# Calculated net spin moment per atom and formation energy for crystals of space group P3m1

The numbers below are calculated, not measured: net spin moment per atom and formation energy for 10 crystals of space group P3m1, obtained with PBEsol in VASP 6.6.1.

```
crystal,net moment per atom (μB),formation energy (eV/atom)
Ti2Si3Sn2C3,0.08,0.31
La2YTiO6,0.10,-3.26
Co2Ni2GeSn,0.04,-0.13
InCoAu2,0.38,0.20
InCoCu,0.00,0.41
Mn3Au2PtSb3,1.52,-0.04
Co5Ru3,0.81,0.12
Cr5FeTe3Se3,1.48,-0.05
LiMnSO,0.53,-1.26
Mn3HgTe2S2,1.83,-0.10
```

In this set, InCoCu has the highest formation energy, 0.41 eV/atom, and La2YTiO6 the lowest, −3.26 eV/atom. Formation energy and net spin moment per atom don't seem to be connected in any obvious way here.